Point defects in crystals that contain nickel: calculated density of states near the Fermi level and maximum atomic spin moment

Using Quantum ESPRESSO 7.5, we computed the density of states near the Fermi level and maximum atomic spin moment of 10 point defects in crystals that contain nickel at the PBEsol level. The results are listed in the table.

```
crystal    crystal structure                               defect  DOS within 0.4 eV of the Fermi level (states/eV per atom)  max. spin moment of an atom (μB)
MnNiSb          half-Heusler                             12.5% Cu                                                        0.3                              3.63
FeNiB2                  Amm2                             16.7% Co                                                        0.5                              0.92
Fe2Co3Ni3               P4mm                             16.7% Zn                                                        0.9                              2.67
FeNiPt2               P4/mmm         Ni vacancy, cell of 31 atoms                                                        0.9                              3.22
Co3Ni4Cu                P3m1                             6.25% Pd                                                        1.1                              1.82
LaNi5                 P6/mmm                                25% K                                                        1.2                              0.44
Ni2Pt                  P-3m1                             12.5% Al                                                        1.2                              0.70
ZnNi3             Cu3Au type                             12.5% Cu                                                        1.3                              0.44
TiNi4Mo                F-43m  Mo-on-Ti antisite, cell of 24 atoms                                                        1.4                              0.18
Ni7Ag                  Fm-3m                             14.3% Co                                                        1.4                              1.80
```

A larger maximum atomic spin moment is, for most of the crystals, accompanied by a lower density of states near the Fermi level. Comparing Ni7Ag with 14.3% Co and LaNi5 with 25% K shows a deviation from this behaviour, since Ni7Ag with 14.3% Co combines a larger maximum atomic spin moment (1.80 μB against 0.44 μB) with a density of states near the Fermi level that is higher (1.4 states/eV per atom against 1.2 states/eV per atom). A further exception concerns Co3Ni4Cu with 6.25% Pd and FeNiB2 with 16.7% Co: Co3Ni4Cu with 6.25% Pd has the larger maximum atomic spin moment (1.82 μB against 0.92 μB), yet its density of states near the Fermi level of 1.1 states/eV per atom is higher than the 0.5 states/eV per atom found for FeNiB2 with 16.7% Co. For the 3 crystals that contain iron, we obtain a mean density of states near the Fermi level of 0.8 states/eV per atom, while the rest average 1.1 states/eV per atom.